Calculations with PBEsol in VASP 6.6.1 provided the mean nearest-neighbour distance and maximum atomic spin moment of 7 films with (001) faces, which are presented in the following table.

| crystal | crystal structure | film | mean nearest-neighbour distance (Å) | max. spin moment of an atom (μB) |
|---|---|---|---|---|
| EuS(001) | rock salt | 5.7 Å | 2.8214 | 6.597 |
| Sm2Y(001) | – | 8 Å, Sm at the surface | 3.5152 | 5.728 |
| CoCu3(001) | – | 14 Å, Co at the surface | 2.5024 | 1.819 |
| Co2PdRh(001) | – | 9 Å, Rh at the surface | 2.4795 | 1.930 |
| EuTe(001) | rock salt | 15.9 Å | 3.1542 | 6.628 |
| Fe2Si(001) | I4/mmm | 8.8 Å | 2.3631 | 2.197 |
| MnZn2Se3(001) | – | 8 Å, Zn at the surface | 2.5940 | 3.993 |

For most pairs of crystals in the table, the one with the larger maximum atomic spin moment also has the larger mean nearest-neighbour distance. An exception is Fe2Si(001). Its maximum atomic spin moment (2.197 μB) is larger than that of CoCu3(001) (1.819 μB), yet its mean nearest-neighbour distance, 2.3631 Å, is smaller than the 2.5024 Å of CoCu3(001). The mean nearest-neighbour distance ranges from 2.3631 Å for Fe2Si(001) to 3.5152 Å for Sm2Y(001).